Point defects in crystals that contain germanium: maximum shift of a host atom, defect formation energy and outward shift of the neighbours

The table lists the maximum shift of a host atom, defect formation energy and outward shift of the neighbours of 11 point defects in crystals that contain germanium, all calculated with SevenNet-0 in SevenNet.

\begin{tabular}{lrrrrr}
\hline
crystal & crystal structure & defect & max. shift of a host atom (Å) & defect formation energy (eV) & mean outward shift of neighbours (Å) \\
\hline
Ge7Sn & Amm2 & Ge vacancy (site 3 of 5), cell of 31 atoms & 2.1 & 0.608 & -0.61 \\
Ge & P6\_3/mmc & Ge vacancy (site 2 of 2), −3\% biaxial strain in the (0001) plane, cell of 31 atoms & 0.3 & 0.950 & -0.31 \\
Hf4Si2GeSnO16 & P-4m2 & O vacancy (site 1 of 4), cell of 23 atoms & 0.3 & 5.912 & -0.26 \\
Si3GeSn2N8 & Pm & Ge-on-Sn antisite (site 1 of 2), cell of 28 atoms & 0.2 & -1.264 & -0.16 \\
Ti2SiGe & C2/m & Si-on-Ge antisite, +2.4\% biaxial strain in the (001) plane, cell of 36 atoms & 0.7 & -1.271 & -0.11 \\
Ti5Ge3 & P6\_3/mcm & Ti vacancy (8-fold site), cell of 31 atoms & 0.1 & 1.833 & -0.05 \\
GeO2 & Pbcn & O vacancy, cell of 23 atoms & 0.5 & 4.428 & -0.03 \\
SiGe3O8 & Immm & O vacancy (site 1 of 3), cell of 35 atoms & 0.2 & 4.696 & -0.03 \\
Ti4Si5Ge3 & C2 & Ti-on-Ge antisite (site 3 of 3), cell of 36 atoms & 0.3 & -0.544 & 0.03 \\
Si7Ge3 & Imm2 & Ge-on-Si antisite (site 4 of 4), cell of 30 atoms & 0.0 & -0.016 & 0.04 \\
ZnGeAsN & P3m1 & Ge vacancy, cell of 35 atoms & 0.6 & 1.447 & 0.63 \\
\hline
\end{tabular}

Here the maximum shift of a host atom gives no clear guide to the defect formation energy. If we take the 3 crystals that contain oxygen, their defect formation energy averages 5.012 eV. The rest average 0.218 eV. We find the highest defect formation energy for the O vacancy in Hf4Si2GeSnO16, at 5.912 eV, and the lowest defect formation energy for the Si-on-Ge antisite in Ti2SiGe, at -1.271 eV. The defects are neutral, and their energies refer to atoms exchanged with the pure elements.